# Comparison of mean nearest-neighbour distance and lattice parameter b across crystals of space group Pmn2_1 that contain boron

This table collects the mean nearest-neighbour distance and lattice parameter b of 7 crystals of space group Pmn2_1 that contain boron. The values come from PBEsol calculations carried out in the unnamed code.

```
crystal  mean nearest-neighbour distance (Å)  b (Å)
B2PN                                  1.6727   5.06
FeCoB2                                1.9499   5.21
MnFeB2                                1.9614   5.31
CoNiB2                                1.9423   5.35
HfVB2                                 2.0697   6.08
HfTiB2                                2.1213   6.27
HfNbB2                                2.1382   6.32
```

Of all entries, HfNbB2 has the largest mean nearest-neighbour distance, at 2.1382 Å. B2PN has the smallest, at 1.6727 Å. Crystals with a larger lattice parameter b tend to have a larger mean nearest-neighbour distance as well. Compare CoNiB2 and FeCoB2. The lattice parameter b is larger for CoNiB2 (5.35 Å) than for FeCoB2 (5.21 Å), while the mean nearest-neighbour distance is smaller for CoNiB2 (1.9423 Å) than for FeCoB2 (1.9499 Å).